We calculated the work function and maximum atomic spin moment of 12 films with (11-20) faces with LDA, using SIESTA 5.4.2, and list them in the table. The calculations use crystal structures that had already been relaxed with another method, PBEsol.

```json
[
  {"crystal": "Zr3TiW2C6(11-20)", "crystal structure": "–", "film": "9 Å, Ti at the surface", "work function (eV)": 3.0, "max. spin moment of an atom (μB)": 0.0},
  {"crystal": "AlCo(11-20)", "crystal structure": "WC type", "film": "4.1 Å", "work function (eV)": 4.1, "max. spin moment of an atom (μB)": 1.0},
  {"crystal": "HfVN2(11-20)", "crystal structure": "P-6m2", "film": "8.9 Å", "work function (eV)": 2.8, "max. spin moment of an atom (μB)": 1.4},
  {"crystal": "CoPtO2(11-20)", "crystal structure": "R-3m", "film": "5.6 Å", "work function (eV)": 5.0, "max. spin moment of an atom (μB)": 1.5},
  {"crystal": "Al3Co3Cu3Ir(11-20)", "crystal structure": "–", "film": "8 Å, Co at the surface", "work function (eV)": 4.6, "max. spin moment of an atom (μB)": 1.5},
  {"crystal": "CoAg(11-20)", "crystal structure": "WC type", "film": "9.3 Å", "work function (eV)": 4.4, "max. spin moment of an atom (μB)": 1.7},
  {"crystal": "CoNi(11-20)", "crystal structure": "R-3m", "film": "7.3 Å", "work function (eV)": 4.5, "max. spin moment of an atom (μB)": 1.8},
  {"crystal": "CoRh(11-20)", "crystal structure": "WC type", "film": "6.5 Å", "work function (eV)": 4.5, "max. spin moment of an atom (μB)": 1.9},
  {"crystal": "NaCrS2(11-20)", "crystal structure": "P-3m1", "film": "7.0 Å", "work function (eV)": 4.1, "max. spin moment of an atom (μB)": 2.9},
  {"crystal": "KCrS2(11-20)", "crystal structure": "R-3m", "film": "5.4 Å", "work function (eV)": 3.1, "max. spin moment of an atom (μB)": 3.0},
  {"crystal": "FePd(11-20)", "crystal structure": "R-3m", "film": "5.3 Å", "work function (eV)": 4.6, "max. spin moment of an atom (μB)": 3.1},
  {"crystal": "CaMn2Sb2(11-20)", "crystal structure": "P-3m1", "film": "4.2 Å", "work function (eV)": 4.0, "max. spin moment of an atom (μB)": 3.7}
]
```

At 5.0 eV, the work function of CoPtO2(11-20) is the largest in the table. At the other end stands HfVN2(11-20), whose work function of 2.8 eV is the smallest. For these crystals, there is no evident connection between the maximum atomic spin moment and the work function. A mean work function of 4.5 eV belongs to the 6 crystals that contain cobalt, and one of 3.6 eV to all the others.